# Calculated change in volume per atom and distance to the site's neighbours for vanadium-doped crystals that contain carbon

Using the unnamed code, the change in volume per atom and distance to the site's neighbours of the 9 vanadium-doped crystals that contain carbon collected in this table were computed with PBEsol.

```
crystal	crystal structure	defect	change in volume (%)	mean distance to neighbours (Å)
ZrTa2C3	P-3m1	V-doped, cell of 24 atoms	-2.395	2.2195
TaNbC2	R-3m	V-doped, cell of 28 atoms	-1.131	2.1816
Ta2Nb2C3	R3m	V-doped, cell of 28 atoms	-1.029	2.0149
Ti2AlC	P6_3/mmc	V-doped, cell of 32 atoms	-0.970	2.0180
TiTaC2	Pmmn	V-doped, cell of 32 atoms	-0.588	2.1616
WSi4C5	R3m	V-doped, cell of 40 atoms	-0.502	1.9562
Hf2Ti3CN4	R-3m	V-doped, cell of 40 atoms	-0.443	2.1303
Ti2SnC	P6_3/mmc	V-doped, +1.6% biaxial strain in the (0001) plane, cell of 32 atoms	-0.424	2.0766
Cr23C6	Fm-3m	V-doped, cell of 29 atoms	0.431	2.5381
```

Within this set, the change in volume per atom does not follow the distance to the site's neighbours in any obvious way.